The table lists the maximum shift of a host atom, defect formation energy and outward shift of the neighbours of 8 aluminium vacancies. All values were calculated with PBEsol in VASP.

```
crystal      crystal structure                                       defect  max. shift of a host atom (Å)  defect formation energy (eV)  mean outward shift of neighbours (Å)
GaAlN2                      Cm   Al vacancy (site 3 of 3), cell of 23 atoms                           0.27                           9.4                                 0.211
LaAl2BiO6                I-42m                 Al vacancy, cell of 39 atoms                           0.56                          11.3                                 0.096
Ti3Al3Si2C4               P3m1   Al vacancy (site 2 of 3), cell of 47 atoms                           0.15                           4.1                                 0.051
ScAl3C3               P6_3/mmc   Al vacancy (3-fold site), cell of 41 atoms                           0.12                           5.8                                 0.004
Al8As5P3                   R3m   Al vacancy (site 3 of 8), cell of 47 atoms                           0.12                           5.0                                −0.056
Al9CuAg2                P4/mmm   Al vacancy (site 3 of 4), cell of 23 atoms                           0.29                           0.5                                −0.071
YAl8Cu4                 I4/mmm  Al vacancy (10-fold site), cell of 25 atoms                           0.20                           0.7                                −0.081
AlGa2P3                   P3m1   Al vacancy (site 2 of 2), cell of 35 atoms                           0.21                           4.8                                −0.210
```

Of all the crystals, the Al vacancy in LaAl2BiO6 has the highest defect formation energy (11.3 eV). The Al vacancy in Al9CuAg2 has the lowest defect formation energy (0.5 eV). In most cases, a larger outward shift of the neighbours goes with a higher defect formation energy. There may be exceptions. The trend does not hold for the Al vacancy in Ti3Al3Si2C4 and the Al vacancy in Al8As5P3. The Al vacancy in Ti3Al3Si2C4 has an outward shift of the neighbours of 0.051 Å and the Al vacancy in Al8As5P3 one of −0.056 Å. Still, the defect formation energy of the Al vacancy in Ti3Al3Si2C4 is lower: 4.1 eV against 5.0 eV.

We only look at neutral defects. Their energies refer to exchange of atoms with the pure elements.